The table lists the bulk modulus, shear modulus and volume per atom of 11 crystals of space group I4mm, as calculated with PET-OMat-S in UPET.

```
crystal      bulk modulus (GPa)  shear modulus (GPa)  volume per atom (Å³)
Ti2CrC2N                    247                151.2                   9.6
MnAlMo                      193                102.9                  13.6
Fe2Co2Ni3Pt                 176                 69.1                  11.7
Fe2Co2Pd3                   160                 61.7                  13.2
Fe2NiRu2                    134                 62.9                  12.5
AlIn3Co2Ni2                 127                 35.6                  14.6
LuCo2GeSn                   107                 48.0                  17.3
CaFe2AsP                     82                 61.5                  15.5
EuAlGa3                      56                 14.0                  21.1
BaAl3Cu                      52                 31.3                  22.2
CaLa3In4                     43                 22.3                  30.4
```

The shear modulus is highest for Ti2CrC2N and lowest for EuAlGa3, with values of 151.2 GPa and 14.0 GPa respectively. Crystals with a higher shear modulus mostly have a higher bulk modulus as well. Not all crystals follow this pattern. For CaFe2AsP, the shear modulus is 61.5 GPa and thus higher than the 35.6 GPa of AlIn3Co2Ni2, while the bulk modulus of CaFe2AsP (82 GPa) is lower than that of AlIn3Co2Ni2 (127 GPa).